# Distance to the site's neighbours and change in volume per atom of point defects in crystals that contain mercury from calculation

The table lists 12 point defects in crystals that contain mercury with their distance to the site's neighbours and change in volume per atom, calculated with PBEsol in VASP.

\begin{tabular}{lrrrr}
\hline
crystal & crystal structure & defect & mean distance to neighbours (Å) & change in volume (\%) \\
\hline
Mg4HgS5 & R3m & P-doped, cell of 30 atoms & 2.457 & -0.10 \\
Cu2HgGeS4 & I-42m & In-doped, +1.5\% biaxial strain in the (001) plane, cell of 32 atoms & 2.538 & 0.38 \\
CdHgTeS & P3m1 & 25\% V, +0.8\% biaxial strain in the (0001) plane & 2.545 & -1.22 \\
Hg4Se3S & P3m1 & As-doped, cell of 32 atoms & 2.553 & 0.33 \\
HgTe & wurtzite & As-doped, cell of 36 atoms & 2.575 & -1.46 \\
Zn3HgTe4 & Amm2 & 6.25\% Sb & 2.630 & -0.28 \\
MgCdHgTe3 & P3m1 & Li-doped, cell of 24 atoms & 2.698 & -1.48 \\
Hg2AsI & R3m & 14.3\% Se & 2.702 & 0.72 \\
HgS & zinc blende & 3.7\% Pb & 2.755 & 1.16 \\
MgZnHgTe3 & Imm2 & 16.7\% Cl & 2.789 & 0.52 \\
MgHgSe2 & R3m & Br-doped, cell of 28 atoms & 2.900 & 2.24 \\
Mg2Hg & Pnma & Pb-doped, cell of 24 atoms & 3.092 & 2.42 \\
\hline
\end{tabular}

Among these crystals, Li-doped MgCdHgTe3 has the smallest change in volume per atom, -1.48 %, while that of Pb-doped Mg2Hg is largest, 2.42 %. A larger change in volume per atom tends to go with a larger distance to the site's neighbours in this table. The tendency does not hold for In-doped Cu2HgGeS4 and Li-doped MgCdHgTe3. Although In-doped Cu2HgGeS4 has the larger change in volume per atom, 0.38 % compared with -1.48 %, its distance to the site's neighbours of 2.538 Å is smaller than the 2.698 Å of Li-doped MgCdHgTe3. A mean change in volume per atom of -0.78 % holds for the 5 crystals that contain tellurium, against 1.02 % for the rest.